Density of states near the Fermi level and work function for a set of films with (110) faces

Here we collect calculated values of the density of states near the Fermi level and work function for 11 films with (110) faces. Every value comes from r2SCAN+rVV10 calculations run in the unnamed code.

| crystal | crystal structure | film | DOS within 0.2 eV of the Fermi level (states/eV per atom) | work function (eV) |
|---|---|---|---|---|
| ScAl2GaP4(110) | P4/mmm | 5.2 Å | 0.2 | 4.79 |
| Ta2Ni3(110) | P4/nmm | 4.4 Å | 0.7 | 4.69 |
| Nb8In(110) | I4/mmm | 20.8 Å | 1.0 | 4.66 |
| Hf2TiC3(110) | I4/mmm | 9.1 Å | 0.1 | 4.16 |
| NiSi(110) | Pnma | 7.0 Å | 0.3 | 4.74 |
| Ta3WMo2(110) | P4/mmm | 4.5 Å | 1.1 | 4.70 |
| HfTiSi2Ge2(110) | F222 | 8.6 Å | 0.5 | 4.19 |
| MgSc(110) | CsCl type | 10.1 Å | 1.4 | 3.88 |
| NiSn(110) | Pnma | 9.6 Å | 0.5 | 4.52 |
| BeNi(110) | CsCl type | 7.3 Å | 0.5 | 5.24 |
| Cu(110) | fcc | 8.8 Å | 0.3 | 4.43 |

For the work function, the extremes are BeNi(110) (5.24 eV) and MgSc(110) (3.88 eV), the former being the largest and the latter the smallest. We find no clear pattern linking the density of states near the Fermi level to the work function in this set. The mean work function is 4.80 eV among the 4 crystals that contain nickel and 4.40 eV among those that do not.